Listed below are 17 crystals that contain thallium together with their shear modulus, elastic constant C12, mean nearest-neighbour distance and elastic constant C44. All values were calculated with PET-MAD-S 1.6 using UPET 0.3.1.

```
crystal                    shear modulus (GPa)  C12 (GPa)  mean nearest-neighbour distance (Å)  C44 (GPa)
ZnTlGe (P6_3mc)                            9.7      38.46                                 2.59       1.92
Tl2BrCl (P4/mmm)                           8.7      13.12                                 3.38       5.93
TlCuTe2 (I-42d)                           18.2      38.46                                 2.66      26.84
Tl3S3N (R3m)                               7.2      18.73                                 2.32       3.54
La3TlC (Pm-3m)                            41.8      30.94                                 2.82      38.50
Li3TlSe3 (Pm-3m)                          20.9      18.31                                 2.78      16.72
AlGaTlSb3 (P3m1)                          21.8      29.88                                 2.70      19.08
AlTlBi2 (P4/mmm)                           8.3      25.07                                 3.22      14.00
KTlI2 (P-3m1)                              5.7      10.54                                 3.53      10.72
Lu2ScTl9 (P-3m1)                          11.2      42.91                                 3.28       9.42
TlI (rock salt)                            5.0       3.88                                 3.52       1.44
Y3TlP4 (Pm-3m)                            40.6      27.88                                 2.85      27.00
KTlCl2 (P-3m1)                             9.7      13.38                                 3.17      12.71
TlPbI3 (cubic perovskite)                  5.6       4.62                                 3.39       1.66
TlBiTeSe (R3m)                            15.8      17.06                                 3.09      22.46
Tl5CuSe8 (P-42m)                          14.8      23.12                                 2.59      21.68
InTlPN (R3m)                              31.0      55.07                                 2.33      25.53
```

The elastic constant C44 of La3TlC, 38.50 GPa, is the highest value in the table. At the other end, 1.44 GPa is obtained for TlI. Crystals with a higher elastic constant C44 tend to have a higher shear modulus as well. This does not hold for every pair. KTlI2 has a higher elastic constant C44 than ZnTlGe (10.72 GPa against 1.92 GPa), but a lower shear modulus (5.7 GPa against 9.7 GPa). The tendency is also broken by AlTlBi2 and Lu2ScTl9. With 14.00 GPa, the elastic constant C44 of AlTlBi2 is higher than the 9.42 GPa of Lu2ScTl9, whereas its shear modulus of 8.3 GPa is lower than the 11.2 GPa of Lu2ScTl9. The mean elastic constant C44 is 4.61 GPa for the 3 crystals that contain iodine and 17.52 GPa for all others.